Density and mean nearest-neighbour distance of crystals that contain molybdenum

Each row of the table belongs to one of 7 crystals that contain molybdenum and gives density and mean nearest-neighbour distance, calculated with r2SCAN in GPAW.

| crystal | density (g/cm³) | mean nearest-neighbour distance (Å) |
|---|---|---|
| IrMoSiGe (Pmm2) | 11.53 | 2.6027 |
| TaMoAs4 (Cm) | 9.08 | 2.5869 |
| Ta2Nb2WMoP6 (Amm2) | 9.10 | 2.4928 |
| AlWMo2 (P2/m) | 10.77 | 2.6677 |
| AlMo4S8 (F-43m) | 4.74 | 2.3106 |
| Mo2N (R-3m) | 9.52 | 2.1452 |
| HfNbW2Mo4 (P4/mmm) | 12.88 | 2.7695 |

At the top of the range, HfNbW2Mo4 reaches a mean nearest-neighbour distance of 2.7695 Å. At the bottom stands Mo2N with 2.1452 Å. Crystals with a larger mean nearest-neighbour distance mostly have a higher density as well, though not without exceptions. Against the trend, the density of TaMoAs4 (9.08 g/cm³) is lower than that of Mo2N (9.52 g/cm³), even though the mean nearest-neighbour distance of TaMoAs4 is larger, 2.5869 Å against 2.1452 Å.